**Outward shift of the neighbours and density of states near the Fermi level of zirconium vacancies from calculation**

Calculated outward shift of the neighbours and density of states near the Fermi level of 11 zirconium vacancies are collected in the table. All values were obtained with PBE in Quantum ESPRESSO.

| crystal | crystal structure | defect | mean outward shift of neighbours (Å) | DOS within 0.4 eV of the Fermi level (states/eV per atom) |
|---|---|---|---|---|
| Zr10Al6O | P-31m | Zr vacancy (site 3 of 3), cell of 33 atoms | -0.139 | 0.90 |
| ZrOs2 | P6_3/mmc | Zr vacancy, cell of 35 atoms | -0.039 | 0.94 |
| Zr | hcp | Zr vacancy, cell of 35 atoms | -0.018 | 1.15 |
| ZrMo2 | cubic Laves | Zr vacancy, cell of 23 atoms | -0.013 | 0.86 |
| ZrHfMo4 | F-43m | Zr vacancy, cell of 23 atoms | -0.011 | 0.82 |
| ZrTiN2 | R-3m | Zr vacancy, cell of 27 atoms | 0.042 | 0.30 |
| ZrN | rock salt | Zr vacancy, cell of 31 atoms | 0.066 | 0.33 |
| Zr4HfN5 | C2/m | Zr vacancy (site 2 of 2), cell of 29 atoms | 0.088 | 0.28 |
| ZrC | rock salt | Zr vacancy, cell of 31 atoms | 0.106 | 0.27 |
| ZrHfCN | R3m | Zr vacancy, cell of 27 atoms | 0.111 | 0.17 |
| Zr2CN | P-3m1 | Zr vacancy (next to 3 C and 3 N), cell of 35 atoms | 0.142 | 0.25 |

Where the density of states near the Fermi level is higher, the outward shift of the neighbours is usually smaller. Compared with the Zr vacancy in Zr10Al6O, the Zr vacancy in Zr has a higher density of states near the Fermi level (1.15 states/eV per atom against 0.90 states/eV per atom) but a larger outward shift of the neighbours (-0.018 Å against -0.139 Å), contrary to the trend.